Films that contain iron: computed mean nearest-neighbour distance and maximum atomic spin moment

The following table holds the mean nearest-neighbour distance and maximum atomic spin moment of 9 films that contain iron. All values come from calculations with LDA in Quantum ESPRESSO.

| crystal | crystal structure | film | mean nearest-neighbour distance (Å) | max. spin moment of an atom (μB) |
|---|---|---|---|---|
| VAlFeCo(110) | F-43m | 7.9 Å | 2.32 | 0.002 |
| MnFe2Si(110) | Heusler | 7.7 Å | 2.32 | 2.215 |
| FeCoNi(100) | Imm2 | 6.0 Å | 2.34 | 2.740 |
| Al2Fe4Ni3(10-10) | – | 10 Å, Al at the surface | 2.35 | 2.151 |
| Fe2Ni(10-10) | – | 10 Å, Fe at the surface | 2.31 | 2.588 |
| Fe2Co(010) | Cmmm | 5.9 Å | 2.37 | 2.679 |
| FeB(001) | Pnma | 3.9 Å | 1.85 | 2.075 |
| Fe3CoNiPd(010) | Amm2 | 3.6 Å | 2.37 | 2.814 |
| Fe2Au3(111) | – | 12 Å, Fe at the surface | 2.66 | 2.972 |

Sorting by maximum atomic spin moment, we find that the mean nearest-neighbour distance mostly rises along with it. A comparison of Fe2Ni(10-10) and Al2Fe4Ni3(10-10) runs against this tendency. Fe2Ni(10-10) has the larger maximum atomic spin moment of the two (2.588 μB against 2.151 μB), while its mean nearest-neighbour distance (2.31 Å) is smaller than that of Al2Fe4Ni3(10-10) (2.35 Å). Fe2Au3(111) has the largest mean nearest-neighbour distance in the table (2.66 Å), and FeB(001) has the smallest mean nearest-neighbour distance (1.85 Å).